### Calculated energy above the bulk, effective electron mass and band gap of sheets that contain tellurium

Below are 6 sheets that contain tellurium with their energy above the bulk, effective electron mass and band gap. I computed every value in VASP 6.6.1 at the HSE06+D3 level.

\begin{tabular}{lrrrr}
\hline
crystal & form & energy above the bulk (J/m²) & electron mass (mₑ) & band gap (eV) \\
\hline
InSiTe3 & single layer & 0.204 & 0.34 & 1.5 \\
YSiTe3 & 2 layers & 0.190 & 0.33 & 1.6 \\
In2TeSe & single layer & 0.182 & 0.18 & 1.9 \\
SiBiTe3 & 2 layers & 0.206 & 0.13 & 1.7 \\
Bi2Te3 & single layer & 0.233 & 0.10 & 1.3 \\
As2Te2S & 3 layers & 0.270 & 0.09 & 1.2 \\
\hline
\end{tabular}

The band gap ranges from 1.2 eV for As2Te2S up to 1.9 eV for In2TeSe. I see a tendency for crystals with a larger band gap to have a lower energy above the bulk, with some exceptions. Compare SiBiTe3 with InSiTe3. With 1.7 eV against 1.5 eV, SiBiTe3 has a larger band gap, yet its energy above the bulk of 0.206 J/m² is higher than the 0.204 J/m² of InSiTe3.